For 12 crystals of three elements, the table gives the maximum zone-centre phonon frequency without LO shift, minimum optical phonon frequency and mean nearest-neighbour distance as calculated with PET-OMAD-S in UPET 0.3.1. Mean atomic masses are obtained from the formulas, independently of any calculation.

| crystal | mean atomic mass (u) | max. phonon at Γ, no LO shift (cm⁻¹) | min. optical phonon at Γ (cm⁻¹) | mean nearest-neighbour distance (Å) |
|---|---|---|---|---|
| Si8GeSn3 (Cm) | 54.5 | 458.3 | 48 | 2.42 |
| Al7Sb4As3 (Cm) | 64.3 | 345.3 | 53 | 2.53 |
| NbSbS4 (Cmmm) | 57.2 | 359.4 | -124 | 2.46 |
| Zr3Ni3Sb4 (I-43d) | 93.7 | 278.2 | 78 | 2.59 |
| Ta4VC5 (R-3m) | 83.5 | 691.1 | 82 | 2.18 |
| HfW3C2 (P6_3/mmc) | 125.7 | 674.5 | 18 | 2.28 |
| MgZnO2 (R-3m) | 30.4 | 534.6 | 174 | 2.11 |
| Al3InP4 (P-43m) | 40.0 | 420.1 | 83 | 2.40 |
| Ti2Al3C4 (P6_3/mmc) | 25.0 | 894.5 | 88 | 2.04 |
| Zn3Ga2Pt3 (Pmm2) | 115.1 | 228.7 | 46 | 2.64 |
| LiNi2P2 (I4/mmm) | 37.3 | 481.7 | 156 | 2.32 |
| CdPb2S3 (P-3m1) | 103.8 | 225.7 | 47 | 2.83 |

The highest minimum optical phonon frequency belongs to MgZnO2 (174 cm⁻¹), the lowest minimum optical phonon frequency to NbSbS4 (-124 cm⁻¹). The minimum optical phonon frequency tends to fall as the mean atomic mass rises. An exception: Zr3Ni3Sb4, with a higher mean atomic mass than NbSbS4 (93.7 u against 57.2 u), has a minimum optical phonon frequency of 78 cm⁻¹, which is higher than the -124 cm⁻¹ of NbSbS4. Negative values in the phonon table are to be read as imaginary frequencies. They indicate that this form of the structure is not stable.